Here are 16 crystals that contain sulfur with their volume per atom, band gap and density, all calculated with rVV10 in Quantum ESPRESSO.

| crystal | volume per atom (Å³) | band gap (eV) | density (g/cm³) |
|---|---|---|---|
| Hg3BiSbS2Cl8 (Cm) | 27.201 | 2.66 | 5.2 |
| ScAgS2 (I-42d) | 24.576 | 1.74 | 3.7 |
| InBiS3 (R3m) | 24.877 | 0.98 | 5.6 |
| GaAsP2S6 (R3) | 23.209 | 0.92 | 2.9 |
| W2Se3S (P3m1) | 20.468 | 0.85 | 8.6 |
| ZrS2 (CdI2 type) | 23.046 | 0.77 | 3.7 |
| GeSnS4 (I4_1/a) | 24.463 | 0.70 | 3.6 |
| SnBiSbS4 (R3m) | 25.829 | 0.44 | 5.3 |
| MoTeS (R3m) | 22.008 | 0.38 | 6.4 |
| WMoTe3S (P3m1) | 24.393 | 0.29 | 7.9 |
| NbSn3S8 (P-3m1) | 23.123 | 0.00 | 4.2 |
| Re2Te3S (P3m1) | 24.410 | 0.00 | 8.9 |
| TaWS4 (P-3m1) | 19.242 | 0.00 | 7.1 |
| PdS2 (Pbca) | 19.704 | 0.00 | 4.8 |
| Pt2TeSeS2 (P3m1) | 21.744 | 0.00 | 8.4 |
| PH20C20S12O4F6 (P-1) | 11.672 | 0.00 | 1.9 |

Of all the crystals here, Re2Te3S comes out with the highest density (8.9 g/cm³), while PH20C20S12O4F6 has the lowest (1.9 g/cm³). The density tells you little about the band gap here. The two show no clear link in this table. Of the crystals in the table, 4 contain tellurium. Their mean density is 7.9 g/cm³, against 4.7 g/cm³ for the others.